I've put the minimum direct gaps of 11 crystals of space group C2/m into the table below. The figures come from HSE06@PBE calculations run in GPAW 26.7.0. The structures had already been relaxed with PBEsol before any of these calculations. The mean atomic mass follows from the formula alone and needs no calculation of this kind.

| crystal | minimum direct gap (eV) | mean atomic mass (u) |
|---|---|---|
| Pb6Te3Se2S | 0.80 | 151.3 |
| Ba4P2ClF | 1.81 | 83.2 |
| Rb2CaHfSe4 | 2.03 | 88.2 |
| Ba3Nb4Pb3S16 | 2.63 | 73.8 |
| Zr2N2O | 3.35 | 45.3 |
| LiZr2SbO6 | 3.76 | 40.7 |
| Zn3Bi2S2Cl8 | 3.81 | 64.1 |
| LiZr2BiO6 | 4.13 | 49.4 |
| Al2Ga2GeO8 | 4.92 | 30.3 |
| ZrSi3O8 | 5.20 | 25.3 |
| NaLiAl2O4 | 7.39 | 18.5 |

Of all the crystals here, NaLiAl2O4 has the largest minimum direct gap (7.39 eV) and Pb6Te3Se2S the smallest (0.80 eV). In most cases a higher mean atomic mass goes with a smaller minimum direct gap, although there are exceptions. Zn3Bi2S2Cl8 goes against this: its mean atomic mass is higher than that of Zr2N2O (64.1 u against 45.3 u), yet its minimum direct gap is larger (3.81 eV against 3.35 eV). There's a further case with LiZr2BiO6 and LiZr2SbO6. Of the two, LiZr2BiO6 has the higher mean atomic mass, 49.4 u compared with 40.7 u, but its minimum direct gap of 4.13 eV is larger than the 3.76 eV of LiZr2SbO6. If you take the 6 crystals that contain oxygen, their mean minimum direct gap comes to 4.79 eV, against 2.22 eV for the remainder.